Change in volume per atom, maximum gap near the Fermi level and substitution energy for a set of point defects in crystals that contain arsenic

We calculate the change in volume per atom, maximum gap near the Fermi level and substitution energy of 10 point defects in crystals that contain arsenic with r2SCAN, using the unnamed code, and collect the values in the table below.

```
crystal     crystal structure                      defect  change in volume (%)  max. gap near the Fermi level (eV)  substitution energy (eV)
Al2AsP                  P-4m2  Zn-doped, cell of 32 atoms                  -0.1                                1.77                     1.669
BeSnAs2                 I-42d  Si-doped, cell of 32 atoms                  -1.9                                1.02                     0.072
YAlAsP                   Pmm2  Te-doped, cell of 32 atoms                   1.7                                0.92                     0.353
CdAs2                  I4_122  Na-doped, cell of 24 atoms                   1.7                                0.78                     0.138
GaInAsP                   R3m  Ge-doped, cell of 28 atoms                   0.9                                0.50                     1.820
In2AsP                 Pmn2_1  Sb-doped, cell of 32 atoms                   1.3                                0.46                     0.534
GaAs              zinc blende  Sb-doped, cell of 32 atoms                   3.1                                0.39                     2.789
Ge3As4                   P31c   O-doped, cell of 28 atoms                  -2.3                                0.30                    -0.729
CdGeAs2                 I-42d   B-doped, cell of 32 atoms                  -3.2                                0.27                     1.282
Ga2CuAsSe2              I-4m2  Ge-doped, cell of 54 atoms                   0.1                                0.24                     0.961
```

The table shows no clear relation between the change in volume per atom and the maximum gap near the Fermi level.

Defect energies refer to neutral defects, with atoms exchanged with the pure elements.